Electron affinity, ionisation energy, surface energy and minimum direct gap across a set of films with (110) faces that contain hydrogen

Here we look at 11 films with (110) faces that contain hydrogen. For each one, the electron affinity, ionisation energy, surface energy and minimum direct gap were computed with PBE, using VASP 6.6.1, and the results are collected in the table.

| crystal | crystal structure | film | electron affinity (eV) | ionisation energy (eV) | surface energy (J/m²) | minimum direct gap (eV) |
|---|---|---|---|---|---|---|
| CsH(110) | CsCl type | 21.8 Å | 0.78 | 2.854 | 0.151 | 2.650 |
| KBH4(110) | F-43m | 4.7 Å | 1.29 | 6.731 | 0.176 | 5.436 |
| Na4H3F(110) | P4/mmm | 4.8 Å | 0.99 | 4.266 | 0.210 | 3.343 |
| Rb2KScH6(110) | Fm-3m | 9.7 Å | 2.04 | 4.697 | 0.274 | 2.744 |
| NaH(110) | rock salt | 8.5 Å | 1.43 | 4.049 | 0.463 | 3.559 |
| SrH2(110) | fluorite | 10.4 Å | 1.80 | 3.248 | 0.477 | 1.460 |
| LiCuH2(110) | I-42d | 6.0 Å | 2.60 | 4.264 | 0.558 | 2.313 |
| CaHF(110) | half-Heusler | 5.8 Å | 0.95 | 4.646 | 0.565 | 4.164 |
| LaH3(110) | Fm-3m | 7.9 Å | 1.88 | 2.960 | 0.680 | 1.082 |
| LiH(110) | rock salt | 7.0 Å | 1.24 | 4.183 | 0.730 | 2.946 |
| AlHO2(110) | Pnma | 4.1 Å | 2.65 | 6.584 | 1.104 | 3.942 |

Sort the rows by minimum direct gap and the ionisation energy mostly climbs along with it, so a larger minimum direct gap usually means a higher ionisation energy. NaH(110) and Rb2KScH6(110) run against this tendency. NaH(110) has the larger minimum direct gap of the two (3.559 eV and 2.744 eV), while its ionisation energy is lower (4.049 eV and 4.697 eV).